Band gap and formation energy for crystals that contain chlorine

The table lists the band gap and formation energy of 16 crystals that contain chlorine, calculated with PBE in CP2K. No calculation is needed for the mean atomic mass, which follows from the formula.

| crystal | structure | mean atomic mass (u) | band gap (eV) | formation energy (eV/atom) |
|---|---|---|---|---|
| Sr2Zr2As3Cl3 | Amm2 | 68.9 | 0.000 | -1.369 |
| CsZrCl3 | P6_3/mmc | 66.1 | 0.000 | -1.761 |
| Zr2NCl | P-6m2 | 58.0 | 0.000 | -1.108 |
| Na5ICl4 | P4/mmm | 38.4 | 2.840 | -1.601 |
| CsSrICl2 | P4mm | 83.7 | 4.236 | -2.188 |
| Zr2Pb2N3Cl3 | Pmm2 | 74.5 | 0.000 | -0.703 |
| Rb2HfI5Cl | I4mm | 113.3 | 2.150 | -1.487 |
| Ag6IClO2 | P4/mmm | 84.2 | 0.000 | -0.109 |
| LiCl | CsCl type | 21.2 | 4.358 | -1.574 |
| In4Se2SCl | Cm | 85.6 | 0.000 | -0.434 |
| BaCdCl2F2 | R-3m | 59.8 | 2.643 | -2.072 |
| Co2NCl | P-4m2 | 41.8 | 0.000 | 0.110 |
| Cs2Pb2Br3Cl3 | P-4m2 | 102.6 | 1.884 | -1.502 |
| Rb2YAuCl6 | Fm-3m | 67.0 | 2.034 | -1.755 |
| Na4MnTe2Cl2 | I4/mmm | 52.6 | 0.000 | -1.045 |
| Rb2LiBiCl6 | P4/mmm | 60.0 | 1.550 | -1.555 |

The highest formation energy belongs to Co2NCl, at 0.110 eV/atom. The lowest belongs to CsSrICl2, at -2.188 eV/atom. In most cases, the crystal with the higher formation energy has the smaller band gap. Counterexample: Rb2HfI5Cl and CsZrCl3. Formation energy: -1.487 eV/atom and -1.761 eV/atom. Band gap: 2.150 eV and 0.000 eV. So Rb2HfI5Cl has the higher formation energy and yet the larger band gap. Another exception follows from the values. Formation energy: LiCl -1.574 eV/atom, BaCdCl2F2 -2.072 eV/atom. Band gap: LiCl 4.358 eV, BaCdCl2F2 2.643 eV. Thus LiCl has the higher formation energy of the two, while its band gap is larger. For the 3 crystals that contain nitrogen, the formation energy averages -0.567 eV/atom. For the remaining crystals it averages -1.419 eV/atom. Band gaps calculated with PBE are usually smaller than measured ones.